### Table of volume per atom and density for crystals of space group I4/mmm

The following table gathers 15 crystals of space group I4/mmm, together with their volume per atom and density as calculated at the PET-OMat-S level in UPET. Unlike the other columns, the mean atomic mass was not calculated but simply follows from the formula of each crystal.

| crystal | volume per atom (Å³) | density (g/cm³) | mean atomic mass (u) |
|---|---|---|---|
| Hg5Te4S | 28.0 | 9.2 | 154.5 |
| CsHf2P2 | 30.7 | 6.0 | 110.4 |
| SrHg2Si2 | 23.6 | 7.7 | 109.0 |
| YPt2Si2 | 17.3 | 10.3 | 107.0 |
| Ni4AgSn2Sb | 17.6 | 8.3 | 87.7 |
| BaNi2As2 | 20.3 | 6.6 | 80.9 |
| BaFe2As2 | 20.1 | 6.6 | 79.8 |
| Zr2TaC3 | 12.4 | 8.9 | 66.6 |
| ZrV2 | 16.7 | 6.4 | 64.4 |
| CaPd2Si2 | 17.7 | 5.8 | 61.8 |
| CsV2P2 | 23.7 | 4.1 | 59.3 |
| YScSi | 22.8 | 3.9 | 54.0 |
| YNi2Si2 | 14.9 | 5.8 | 52.5 |
| Sr3Mo2O7 | 14.3 | 5.5 | 47.2 |
| V2O5 | 16.0 | 2.7 | 26.0 |

If you plot the mean atomic mass against the density, most points follow a rising trend, so a higher density usually means a higher mean atomic mass. Not every pair follows the trend. Compare Zr2TaC3 and CsHf2P2: the density is 8.9 g/cm³ for Zr2TaC3 and 6.0 g/cm³ for CsHf2P2, while the mean atomic mass is 66.6 u and 110.4 u, so here the mean atomic mass is lower for the crystal whose density is higher. Although the atoms of CsHf2P2 are heavier, it is the less dense of the two, because they take up more room: 30.7 Å³ per atom against 12.4 Å³ for Zr2TaC3. Since density is the mean atomic mass divided by the volume per atom, this larger volume accounts for the result. Averaged over the 3 crystals that contain vanadium, the density comes to 4.4 g/cm³, compared with 7.0 g/cm³ for the rest of the table.